For 12 crystals that contain bismuth, the table gives the band gaps. These are calculated values, obtained with LDA in GPAW with local orbitals. The geometries used here come from an earlier relaxation with r2SCAN+D3(BJ), not with the method that produced the tabulated values. No calculation is behind the mean atomic mass. It is fixed by the composition given in the formula. Expect measured band gaps to be somewhat larger, since LDA usually gives smaller ones. These results do not show that every listed crystal can be made. Several may exist only on paper.

```json
[
  {"crystal": "BiS2", "structure": "Pa-3", "band gap (eV)": 0.000, "mean atomic mass (u)": 91.03},
  {"crystal": "Bi4Sb4TeSe5S6", "structure": "Pm", "band gap (eV)": 0.163, "mean atomic mass (u)": 101.89},
  {"crystal": "Sc4Bi2Te8Se", "structure": "Cm", "band gap (eV)": 0.637, "mean atomic mass (u)": 113.17},
  {"crystal": "BiS2", "structure": "P6_3/mmc", "band gap (eV)": 0.000, "mean atomic mass (u)": 91.03},
  {"crystal": "Sc2BiSbTe6", "structure": "Pm", "band gap (eV)": 0.735, "mean atomic mass (u)": 118.63},
  {"crystal": "BiS2", "structure": "CdI2 type", "band gap (eV)": 0.000, "mean atomic mass (u)": 91.03},
  {"crystal": "Bi2Sb2Se3S3", "structure": "Cm", "band gap (eV)": 0.214, "mean atomic mass (u)": 99.46},
  {"crystal": "Bi2Sb4Te8Se", "structure": "Cm", "band gap (eV)": 0.258, "mean atomic mass (u)": 133.65},
  {"crystal": "Bi6Te7Se2", "structure": "C2/m", "band gap (eV)": 0.423, "mean atomic mass (u)": 153.67},
  {"crystal": "BiSbTeSe2", "structure": "R3m", "band gap (eV)": 0.407, "mean atomic mass (u)": 123.26},
  {"crystal": "Bi2Sb2Te3S3", "structure": "Cm", "band gap (eV)": 0.390, "mean atomic mass (u)": 114.05},
  {"crystal": "Bi2S3", "structure": "R-3m", "band gap (eV)": 0.641, "mean atomic mass (u)": 102.83}
]
```

Looking down the table, you will see that a larger band gap mostly comes with a higher mean atomic mass, although not in every case. Bi2Sb4Te8Se runs against this trend. Its mean atomic mass is higher than that of Bi2S3 (133.65 u against 102.83 u), yet its band gap is smaller (0.258 eV against 0.641 eV). Bi4Sb4TeSe5S6 and Bi2S3 have nearly the same mean atomic mass (101.89 u and 102.83 u), but their band gaps differ clearly: 0.163 eV against 0.641 eV. Among these crystals, 7 contain sulfur. Their mean band gap is 0.201 eV, while the rest have a mean band gap of 0.492 eV.